For 14 crystals that contain sulfur, density and maximum zone-centre phonon frequency without LO shift were computed at the PET-OMAD-S level with UPET, as listed below.

```
crystal	density (g/cm³)	max. phonon at Γ, no LO shift (cm⁻¹)
AgHgS (Cmcm)	8.14	304.40
Pb2SeS (C2/m)	8.06	193.80
Hg3TeSeS (Imm2)	7.90	218.09
BiTeS (C2/m)	6.87	201.99
Ge4SnSe4S (C2/m)	5.74	180.93
CdCu3Se2S2 (P3m1)	5.50	312.60
HgSnS2 (P-4m2)	5.48	233.56
WSO6 (P4/mmm)	5.43	818.12
ZrSO (P2_13)	5.07	573.59
ZnCuAgSnS4 (I-4)	4.83	325.76
Cd4SnSeS4 (I-4m2)	4.78	275.12
Mg3Ag2P2S (P4/mmm)	4.52	366.40
Ta3VS10 (Amm2)	3.98	500.00
KAlTeS (Pmm2)	2.98	407.15
```

WSO6 has the highest maximum zone-centre phonon frequency without LO shift in the table, 818.12 cm⁻¹, and Ge4SnSe4S the lowest, 180.93 cm⁻¹. A higher maximum zone-centre phonon frequency without LO shift tends to go with a lower density in this set.

Counterexample: AgHgS, maximum zone-centre phonon frequency without LO shift 304.40 cm⁻¹, density 8.14 g/cm³, against Ge4SnSe4S, maximum zone-centre phonon frequency without LO shift 180.93 cm⁻¹, density 5.74 g/cm³. The maximum zone-centre phonon frequency without LO shift is higher for AgHgS, the density higher. The same holds for WSO6 and Mg3Ag2P2S. With 818.12 cm⁻¹, WSO6 has a higher maximum zone-centre phonon frequency without LO shift than Mg3Ag2P2S at 366.40 cm⁻¹, but its density of 5.43 g/cm³ is higher than the value of 4.52 g/cm³ found for Mg3Ag2P2S. 5 entries contain selenium. Their maximum zone-centre phonon frequency without LO shift averages 236.11 cm⁻¹, compared with 414.55 cm⁻¹ for the others.